The table lists the birefringence, electronic permittivity and longitudinal speed of sound of 11 crystals of space group I4mm, calculated with PBEsol in VASP 6.6.1.

| crystal | birefringence, extraordinary less ordinary index | electronic relative permittivity | longitudinal speed of sound (km/s) |
|---|---|---|---|
| Cs2TeICl5 | 0.1120 | 3.735 | 2.2 |
| Cs2TeBrCl5 | 0.0467 | 3.521 | 2.3 |
| Cs3RbI2Br2 | −0.0069 | 3.316 | 2.3 |
| CsRb3I2Br2 | −0.0086 | 3.240 | 2.4 |
| K4Li4Se3S | −0.0460 | 4.030 | 4.3 |
| Sr4H4BrCl3 | 0.0028 | 3.810 | 4.4 |
| K4Li4TeS3 | −0.0415 | 3.981 | 4.4 |
| K4Li4SeS3 | −0.0376 | 3.845 | 4.8 |
| LaAlPbO4 | −0.0930 | 5.986 | 5.4 |
| BaLaAlO4 | 0.0272 | 4.608 | 6.1 |
| CaLaAlO4 | 0.0269 | 4.319 | 7.3 |

In general, a higher longitudinal speed of sound goes with a higher electronic permittivity in this table. One exception is CsRb3I2Br2 compared with Cs2TeICl5. Its longitudinal speed of sound of 2.4 km/s exceeds the 2.2 km/s of Cs2TeICl5, while its electronic permittivity of 3.240 is lower than the 3.735 of Cs2TeICl5. At 7.3 km/s, the longitudinal speed of sound of CaLaAlO4 is the highest in the set. The longitudinal speed of sound of Cs2TeICl5, 2.2 km/s, is the lowest. The 4 crystals that contain caesium have a mean longitudinal speed of sound of 2.3 km/s, against 5.2 km/s for the others.